# Band gaps of crystals of space group Cmc2_1

Take 11 crystals of space group Cmc2_1. Their band gaps were worked out with HSE06@PBE in GPAW, and that is what the table shows. The geometries used here come from an earlier relaxation with PBE. The mean atomic mass column is different from the others, since it comes straight from the formula rather than from any calculation.

```
crystal,mean atomic mass (u),band gap (eV)
Ga3PN2,44.7,2.624
TaInO4,60.0,3.549
CaMgF4,23.4,8.843
In2BN3,47.1,1.833
Li4SnS3O,28.7,2.754
LiSi2N3,17.5,6.529
Li2GeO3,22.4,5.370
Si2N2O,20.0,6.397
Rb2S3,53.4,2.316
Al3PN2,23.3,3.483
Si2As2O,44.4,1.836
```

If you run down the column, CaMgF4 has the largest band gap at 8.843 eV, and In2BN3 has the smallest at 1.833 eV. If you sort by mean atomic mass, the band gaps tend to drop as you go, so a higher mean atomic mass mostly goes with a smaller band gap. An exception is TaInO4: its mean atomic mass is higher than that of Si2As2O (60.0 u against 44.4 u), yet its band gap is larger (3.549 eV against 1.836 eV).